# Formation energies of crystals that contain arsenic

The table below lists the formation energies of 16 crystals that contain arsenic, calculated with PBE in GPAW. Unlike the other columns, the mean atomic mass comes from the chemical formula, not from the calculations.

| crystal | structure | mean atomic mass (u) | formation energy (eV/atom) |
|---|---|---|---|
| Na3AsS4 | P-42_1c | 34.0 | -0.77 |
| Al2In3As5 | Imm2 | 77.3 | -0.33 |
| RbCd2AsTe | I-4m2 | 102.6 | -0.35 |
| Y4As3F3 | P2/m | 63.7 | -2.37 |
| Cd2BiAsS6 | P-31c | 70.1 | -0.21 |
| SrPd2AsP | I4mm | 81.3 | -0.78 |
| Al2B3As5 | C2 | 46.1 | -0.06 |
| Ga3SbAs2 | Pm | 80.1 | -0.27 |
| ScGa2As3 | Cm | 68.2 | -0.47 |
| Ta2Nb2AsP3 | Pm | 89.4 | -0.90 |
| Al4SbAs2P | Pmm2 | 51.3 | -0.42 |
| Nb2AsP | Cm | 72.9 | -0.87 |
| In4Sb3As | Amm2 | 112.4 | -0.14 |
| B2AsN | C2/m | 27.6 | -0.05 |
| Ta2Nb2AsP3 | Cm | 89.4 | -0.90 |
| Cu8SbAs3 | Amm2 | 71.2 | 0.03 |

Sorting by formation energy does not sort the crystals by mean atomic mass in any clear way, so the two seem unrelated in this table. With -0.77 eV/atom and -0.78 eV/atom, Na3AsS4 and SrPd2AsP are close in formation energy, yet their mean atomic mass is quite different, 34.0 u and 81.3 u. Cu8SbAs3 has the highest formation energy, 0.03 eV/atom, and Y4As3F3 the lowest, -2.37 eV/atom.